## Electron affinity and ionisation energy computed for films that contain germanium

The table lists electron affinity and ionisation energy for 9 films that contain germanium, calculated with PBEsol in VASP. The structures used here were relaxed with LDA in advance.

| crystal | crystal structure | film | electron affinity (eV) | ionisation energy (eV) |
|---|---|---|---|---|
| GeTe(100) | – | 12 Å, Ge at the surface | 3.80 | 4.15 |
| Si2Ge3Sn(010) | Imm2 | 12.0 Å, H-capped | 3.61 | 4.12 |
| Si3Ge(100) | C2/m | 18.9 Å, H-capped | 3.91 | 4.56 |
| Ge3S2O4(101) | – | 7 Å, S at the surface | 5.09 | 6.21 |
| SiGeO4(100) | Pmn2_1 | 5.5 Å | 4.99 | 8.02 |
| CsAgGeCl6(111) | – | 11 Å, Ag at the surface | 5.64 | 7.17 |
| Cs2GeCl6(111) | – | 11 Å, Cs at the surface | 4.23 | 6.50 |
| CsCuGeCl6(111) | – | 11 Å, Cu at the surface | 6.53 | 6.65 |
| Zn2Ge2BiAs3(110) | – | 8 Å, Bi at the surface | 4.26 | 4.32 |

In most cases a crystal with a higher ionisation energy also has a larger electron affinity. The trend does not hold for SiGeO4(100) and CsCuGeCl6(111). SiGeO4(100) has the higher ionisation energy, 8.02 eV against 6.65 eV, but its electron affinity is smaller, 4.99 eV against 6.53 eV. The highest ionisation energy belongs to SiGeO4(100), at 8.02 eV. The lowest ionisation energy belongs to Si2Ge3Sn(010), at 4.12 eV.